# Yttrium-doped crystals: calculated gap between filled and empty levels, distance to the site's neighbours, maximum atomic spin moment and change in volume per atom

For 11 yttrium-doped crystals, the table gives the gap between filled and empty levels, distance to the site's neighbours, maximum atomic spin moment and change in volume per atom as we calculate them with r2SCAN, using the unnamed code.

| crystal | crystal structure | defect | gap between filled and empty levels (eV) | mean distance to neighbours (Å) | max. spin moment of an atom (μB) | change in volume (%) |
|---|---|---|---|---|---|---|
| SrO2 | Cmcm | Y-doped, cell of 36 atoms | 1.6 | 2.38 | 0.5 | -1.55 |
| BaCaW2O8 | I-4 | Y-doped, cell of 48 atoms | 0.0 | 2.43 | 0.1 | -1.19 |
| Sr2GeO4 | Ama2 | Y-doped, cell of 28 atoms | 0.9 | 2.20 | 0.2 | 0.58 |
| HfNF | half-Heusler | Y-doped, cell of 48 atoms | 0.0 | 2.32 | 0.1 | 1.34 |
| Zr2HfTiO8 | C222 | Y-doped, cell of 36 atoms | 0.7 | 2.24 | 0.6 | 1.72 |
| Hf3TiO8 | P-43m | Y-doped, cell of 48 atoms | 0.0 | 2.12 | 0.0 | 1.82 |
| TiO2 | I4_1/amd | Y-doped, cell of 54 atoms | 0.1 | 2.17 | 0.2 | 2.56 |
| ZrO2 | Pca2_1 | Y-doped, cell of 24 atoms | 0.2 | 2.31 | 0.4 | 2.58 |
| Ta2O5 | Cmmm | Y-doped, cell of 28 atoms | 0.0 | 2.23 | 0.3 | 2.60 |
| MgO2 | Pa-3 | Y-doped, cell of 48 atoms | 0.0 | 2.25 | 0.1 | 2.97 |
| LiNbO3 | R3c | Y-doped, cell of 40 atoms | 0.8 | 2.23 | 0.7 | 3.16 |

Crystals with a larger gap between filled and empty levels mostly have a larger maximum atomic spin moment as well. The tendency does not hold for Y-doped Sr2GeO4 and Y-doped ZrO2. Although Y-doped Sr2GeO4 has the larger gap between filled and empty levels of the two, 0.9 eV against 0.2 eV, its maximum atomic spin moment of 0.2 μB is smaller than the 0.4 μB of Y-doped ZrO2.